For 6 crystals that contain oxygen we collect here the minimum direct gaps, obtained from calculations with mBJ in VASP 6.6.1. These calculations start from structures previously relaxed with r2SCAN. The mean atomic mass column needs no calculation, since it is fixed by the formula of each crystal.

```
crystal	mean atomic mass (u)	minimum direct gap (eV)
BNO4 (P3_121)	15	7.171
Sc2PbB2O7 (R32)	36	5.809
Al2Sn2O7 (C2/m)	37	3.672
SrZrO3 (P4mm)	45	4.764
CoRh2O4 (spinel)	47	2.444
NaInW2O8 (I-4)	53	3.768
```

The mean atomic mass and the minimum direct gap broadly run against each other: where the mean atomic mass is higher, the minimum direct gap is usually smaller. A counterexample is provided by SrZrO3 and Al2Sn2O7. With a mean atomic mass of 45 u, SrZrO3 lies above Al2Sn2O7 at 37 u, but its minimum direct gap, at 4.764 eV, is larger than the 3.672 eV found for Al2Sn2O7. The minimum direct gap is largest for BNO4 (7.171 eV) and smallest for CoRh2O4 (2.444 eV).